### Mean nearest-neighbour distance and density of crystals of four elements from calculation

The table below collects the calculated mean nearest-neighbour distance and density of 9 crystals of four elements, obtained with PBEsol in VASP.

| crystal | structure | mean nearest-neighbour distance (Å) | density (g/cm³) |
|---|---|---|---|
| Al4C2SO | Pm | 1.959 | 2.626 |
| CaZn2SbP | Pmmm | 2.581 | 4.850 |
| ScZr5GaTe2 | Amm2 | 2.821 | 7.210 |
| HfTiNb2O8 | Pmm2 | 1.999 | 7.257 |
| TaPbSbO6 | F-43m | 2.063 | 8.179 |
| NiPd2PtSi4 | Pm | 2.371 | 8.603 |
| CoPdSbAs | Pmm2 | 2.478 | 9.022 |
| AlCoBi2O6 | R3 | 1.995 | 9.164 |
| AlCoCuIr | F-43m | 2.515 | 11.589 |

Judging from this table, the mean nearest-neighbour distance says little about the density. Between Al4C2SO and ScZr5GaTe2 lies the full spread in mean nearest-neighbour distance, from 1.959 Å to 2.821 Å.